**Calculated surface energy and mean nearest-neighbour distance of films with (001) faces**

Calculations with CHGNet 0.3.0+D3(BJ) in the chgnet package provided the surface energy and mean nearest-neighbour distance of 12 films with (001) faces, which are listed in the table below.

```
crystal,crystal structure,film,surface energy (J/m²),mean nearest-neighbour distance (Å)
TaAlO4(001),P2/c,7.3 Å,1.50,1.868
SiGeO4(001),P-42_1m,5.6 Å,0.83,1.692
ScInO3(001),C2/m,13.1 Å,0.79,2.089
HfTiO4(001),C2/m,19.4 Å,0.68,1.904
BaTiAg2Se4(001),I222,4.2 Å,0.43,2.556
CdS2(001),Pa-3,15.7 Å,0.38,2.295
RhSi(001),P2_13,9.4 Å,1.28,2.448
CdSe2O5(001),C2/c,5.2 Å,0.30,1.777
NaBF4(001),Cmcm,3.4 Å,0.25,1.572
GeSnO4(001),P-42_1m,12.2 Å,1.85,1.929
Si2GeN4(001),P2_1/m,13.6 Å,1.98,1.747
NaZnF3(001),Pnma,5.4 Å,0.60,2.055
```

Here the surface energy varies without clear regard to the mean nearest-neighbour distance. Among these crystals, BaTiAg2Se4(001) has the largest mean nearest-neighbour distance, at 2.556 Å, and NaBF4(001) the smallest, at 1.572 Å. With a mean nearest-neighbour distance of 1.868 Å for TaAlO4(001) and 1.904 Å for HfTiO4(001), the two crystals are almost equal in this respect. Their surface energy, however, is 1.50 J/m² and 0.68 J/m².